# Table of volume per atom, density and lattice parameter c for a set of crystals of space group I4_1/a that contain oxygen

This table brings together the volume per atom, density and lattice parameter c of 8 crystals of space group I4_1/a that contain oxygen. The numbers come from calculations with r2SCAN+rVV10 in the unnamed plane-wave code.

| crystal | volume per atom (Å³) | density (g/cm³) | c (Å) |
|---|---|---|---|
| BaMoO4 | 16.45 | 5.00 | 12.65 |
| WPbO4 | 14.78 | 8.52 | 11.92 |
| MoPbO4 | 14.69 | 6.92 | 11.96 |
| SrMoO4 | 14.37 | 4.77 | 11.90 |
| YVO4 | 11.69 | 4.83 | 11.16 |
| ZnWO4 | 10.88 | 7.97 | 11.27 |
| HfGeO4 | 10.25 | 8.51 | 10.48 |
| ZrSiO4 | 9.80 | 5.18 | 10.50 |

Among these crystals, WPbO4 has the highest density, at 8.52 g/cm³, while SrMoO4 has the lowest density, at 4.77 g/cm³. Sorting by lattice parameter c leaves the density without a clear pattern.